We calculated the band gaps of 7 crystals of space group I4/mcm that contain fluorine with PBE in VASP, and the table collects the results. Only the mean atomic mass is taken from the formula. The other values are calculated.

| crystal | band gap (eV) | mean atomic mass (u) |
|---|---|---|
| KHF2 | 6.90 | 19.53 |
| CaMnF4 | 2.32 | 28.50 |
| SrMnF4 | 1.86 | 36.43 |
| KAgF3 | 0.00 | 40.79 |
| RbAgF3 | 0.00 | 50.07 |
| BaPdF4 | 1.34 | 53.29 |
| CsAgF3 | 0.00 | 59.55 |

A higher mean atomic mass tends to go with a smaller band gap in this table. The tendency does not hold for BaPdF4 and KAgF3. Although BaPdF4 has the higher mean atomic mass, 53.29 u compared with 40.79 u, its band gap of 1.34 eV is larger than the 0.00 eV of KAgF3. A mean band gap of 0.00 eV holds for the 3 crystals that contain silver, against 3.10 eV for the rest.